For 8 crystals of space group Pmmm that contain palladium, the maximum zone-centre phonon frequency without LO shift and Debye temperature were calculated with PET-OMat-S using UPET 0.3.1 and are given below.

```
crystal      max. phonon at Γ, no LO shift (cm⁻¹)  elastic Debye temperature (K)
FePd3                                      204.78                            309
CuPd3                                      209.85                            277
MnCuPd2                                    214.40                            310
CoCuPdPt                                   220.47                            306
FeCo2Pd                                    232.01                            339
MnFe2Ni5Pd4                                251.30                            396
FeCoCuPd                                   252.32                            378
MnFeNiPd                                   262.54                            356
```

The highest maximum zone-centre phonon frequency without LO shift belongs to MnFeNiPd (262.54 cm⁻¹). The lowest belongs to FePd3 (204.78 cm⁻¹). In general, the Debye temperature is higher where the maximum zone-centre phonon frequency without LO shift is higher. MnFeNiPd and MnFe2Ni5Pd4 run against this tendency. The maximum zone-centre phonon frequency without LO shift is 262.54 cm⁻¹ for MnFeNiPd and 251.30 cm⁻¹ for MnFe2Ni5Pd4, but the Debye temperature of MnFeNiPd, 356 K, is lower than that of MnFe2Ni5Pd4, 396 K.